**Crystals that contain selenium: minimum direct gaps**

For 11 crystals that contain selenium, the minimum direct gaps were calculated with PBE. The calculations were run in SIESTA 5.4.2, and the results are collected in the table below. The structures were not relaxed at the level used here. They were relaxed beforehand with PBEsol. Unlike the other columns, the mean atomic mass comes from the formula alone.

```
crystal            minimum direct gap (eV)  mean atomic mass (u)
CdPbSeS (R3m)                         1.74                 107.7
ZrHf3Se8 (P-42m)                      0.46                 104.9
CdSe2 (Pa-3)                          0.95                  90.1
FePdAs2Se2 (P2_1)                     0.48                  78.3
Li3TlSe2 (Cmme)                       0.15                  63.9
Pb2SeSO6 (Pm)                         2.95                  62.1
Mg4TeSe3 (Cm)                         2.16                  57.7
Li3AgSe2 (Cmme)                       1.49                  47.8
Mg5TeSe2S2 (I4mm)                     1.83                  47.1
MgBe3Se2S2 (R3m)                      2.77                  34.2
Mg6SeS5 (P3m1)                        3.01                  32.1
```

Where the mean atomic mass is higher, the minimum direct gap is mostly smaller. The tendency does not hold for CdPbSeS and Li3TlSe2. Of the two, CdPbSeS has the higher mean atomic mass, at 107.7 u compared with 63.9 u. Its minimum direct gap, however, is larger: 1.74 eV compared with 0.15 eV.